Results for crystals that contain yttrium: mean nearest-neighbour distance, Young's modulus and formation energy

The following table holds mean nearest-neighbour distance, Young's modulus and formation energy of 13 crystals that contain yttrium, as computed with PET-OMat-S in UPET 0.3.1. Whether each of these crystals can actually be made does not follow from the calculations, and some are known only on paper.

```
crystal       structure  mean nearest-neighbour distance (Å)  Young's modulus (GPa)  formation energy (eV/atom)
Y3Sc3AlN7           R3m                                2.292                 279.71                      -1.688
Y5InN6             C2/m                                2.421                 242.16                      -1.446
YSc2GaN4         I4/mmm                                2.196                 269.70                      -1.338
Y2ScGaN4           R-3m                                2.303                 166.99                      -1.325
YScAl8In2N12         Cm                                1.948                 225.84                      -1.223
Y2Mn2N3Cl3        P-6m2                                2.264                  52.20                      -0.995
YNiPt4             Cmmm                                2.653                 179.53                      -0.682
YVAs4            Pmn2_1                                2.651                 104.50                      -0.516
Y6AlGaC2         P4/mmm                                2.635                 151.26                      -0.493
Y3Ti5CdSi6         P31m                                2.628                  85.51                      -0.379
LuY2Cd3           P-3m1                                3.203                  70.16                      -0.346
YAl3Ag2          P6/mmm                                2.734                 100.55                      -0.299
Y2Re4GeSnC2        Amm2                                2.243                 144.40                      -0.154
```

The formation energy is highest for Y2Re4GeSnC2 (-0.154 eV/atom) and lowest for Y3Sc3AlN7 (-1.688 eV/atom). We see a general tendency for a higher Young's modulus to go with a lower formation energy. Y2Re4GeSnC2 and Y2Mn2N3Cl3 do not fit the tendency. With the higher Young's modulus (144.40 GPa against 52.20 GPa), Y2Re4GeSnC2 still has the higher formation energy (-0.154 eV/atom against -0.995 eV/atom). Mean formation energy: -1.336 eV/atom for the 6 crystals that contain nitrogen, -0.410 eV/atom for all others.